Birefringence and static permittivity of crystals of three elements

Here are 12 crystals of three elements. We calculated their birefringence and static permittivity with PBE, using ABINIT. The mean atomic mass is here for reference. It's fixed by the formula, not computed.

| crystal | structure | birefringence, extraordinary less ordinary index | mean atomic mass (u) | static relative permittivity |
|---|---|---|---|---|
| KBH4 | F-43m | 0.0000 | 9.0 | 5.4 |
| LiMgN | half-Heusler | 0.0000 | 15.1 | 10.7 |
| MgCO3 | R-3c | -0.1917 | 16.9 | 7.1 |
| CaCN2 | R-3m | 0.5026 | 20.0 | 8.5 |
| KNO3 | R3m | -0.1979 | 20.2 | 5.1 |
| NaLiS | half-Heusler | 0.0000 | 20.7 | 8.4 |
| ScPO4 | I4_1/amd | 0.1509 | 23.3 | 12.6 |
| Al5GaN6 | P31m | 0.0459 | 24.1 | 8.9 |
| Li2BrCl | R-3m | -0.0095 | 32.3 | 17.5 |
| Al5InP6 | P31m | 0.0546 | 36.3 | 11.0 |
| InPS4 | I-4 | 0.0841 | 45.7 | 9.1 |
| Ca4TeS3 | Pm-3m | 0.0000 | 48.0 | 16.6 |

The static permittivity runs from 5.1 for KNO3 up to 17.5 for Li2BrCl. Now compare the mean atomic mass with the static permittivity. A higher mean atomic mass mostly comes with a higher static permittivity. But look at NaLiS and LiMgN. NaLiS has the higher mean atomic mass, 20.7 u against 15.1 u. Yet its static permittivity is lower: 8.4 against 10.7.